For 8 crystals that contain platinum, the Grüneisen parameter, density, shear modulus and bulk modulus were calculated with PET-OMAD-S using UPET 0.3.1, and the results are collected in the table.

```
crystal      structure  Grüneisen parameter at 300 K  density (g/cm³)  shear modulus (GPa)  bulk modulus (GPa)
Rb2PtC2          P-3m1                          1.35            5.059                 17.6               40.28
NiPt3Si8         Pm-3m                          1.91            7.919                 25.5              151.35
LiIn2Pt        Heusler                          2.09           10.377                 27.6               94.24
AlPt             P2_13                          2.19           12.799                 71.1              183.31
HfPtGe    half-Heusler                          1.54           13.024                 58.5              157.04
CuPt            P4/mmm                          2.72           16.225                 62.5              198.23
AuPt3       Cu3Au type                          2.38           21.001                 40.0              238.56
PtIr            P4/mmm                          2.17           22.128                143.4              297.83
```

Across the table, the density was generally higher for crystals whose bulk modulus was higher. The tendency did not hold for NiPt3Si8 and LiIn2Pt. Although the bulk modulus of NiPt3Si8 was higher (151.35 GPa, compared with 94.24 GPa), its density came out lower (7.919 g/cm³, compared with 10.377 g/cm³). PtIr gave the highest density of all the crystals listed (22.128 g/cm³), and Rb2PtC2 gave the lowest density (5.059 g/cm³).